This table gives outward shift of the neighbours and defect formation energy for 9 point defects in crystals that contain boron. Calculations done in MACE at the MACE-MPA-0 level.

```
crystal      crystal structure                                                                 defect  mean outward shift of neighbours (Å)  defect formation energy (eV)
ReB2                  P6_3/mmc                                           Re vacancy, cell of 23 atoms                                 0.001                         4.566
NbMoB4                  P6/mmm                                           Nb vacancy, cell of 23 atoms                                -0.044                         2.955
FeCoB                     Ima2  Fe vacancy, +1.5% biaxial strain in the (001) plane, cell of 23 atoms                                -0.032                         1.967
MgSi2B2                   Pnnm                                           Mg vacancy, cell of 29 atoms                                 0.013                         1.795
LaNiBN                  P4/nmm                                     B-on-Ni antisite, cell of 32 atoms                                -0.099                         1.434
Nb6BC3                    Amm2                              C vacancy (next to 1 B), cell of 29 atoms                                -0.107                         1.018
Ni2B                    I4/mcm                                            B vacancy, cell of 23 atoms                                -0.009                         0.293
AlBN2                     P3m1                                     B-on-Al antisite, cell of 36 atoms                                -0.197                         0.250
GaIn2B3P3N3               P31m                                    Ga-on-In antisite, cell of 36 atoms                                -0.138                        -0.769
```

Largest value of defect formation energy is for the Re vacancy in ReB2 (4.566 eV). Smallest is for the Ga-on-In antisite in GaIn2B3P3N3 (-0.769 eV). Crystals with a larger outward shift of the neighbours mostly have a higher defect formation energy too. Not without exceptions. One case that does not fit: the Mg vacancy in MgSi2B2 against the Nb vacancy in NbMoB4. The outward shift of the neighbours of the Mg vacancy in MgSi2B2 is larger (0.013 Å against -0.044 Å). Its defect formation energy is lower (1.795 eV against 2.955 eV). Average defect formation energy: 0.305 eV over the 3 crystals that contain nitrogen, 2.099 eV over all others. Defects: neutral. Energies: atoms exchanged with the pure elements.